# Crystals that contain tellurium: bulk modulus and minimum direct gap

For 9 crystals that contain tellurium, we calculated the bulk modulus and minimum direct gap with HSE06, using the unnamed plane-wave code. The results are collected in the table below.

| crystal | bulk modulus (GPa) | minimum direct gap (eV) |
|---|---|---|
| La4TeSO4 (Cmmm) | 74.21 | 3.42 |
| MgCdTe2 (P-4m2) | 38.21 | 2.30 |
| Al2CdTe4 (P-42m) | 32.52 | 2.28 |
| CaAl2Te4 (P-42m) | 27.69 | 2.21 |
| NaZn2AlTe4 (I-42m) | 38.12 | 2.10 |
| Zn2AlAgTe4 (I-42m) | 46.71 | 1.98 |
| Al2HgTe4 (P-42m) | 32.93 | 1.59 |
| CdTe (R3m) | 39.44 | 1.53 |
| Al3CuP2Te2 (P-4m2) | 70.02 | 1.40 |

Of all entries, La4TeSO4 has the largest minimum direct gap (3.42 eV), while Al3CuP2Te2 has the smallest (1.40 eV). For these crystals, knowing the minimum direct gap tells you little about the bulk modulus.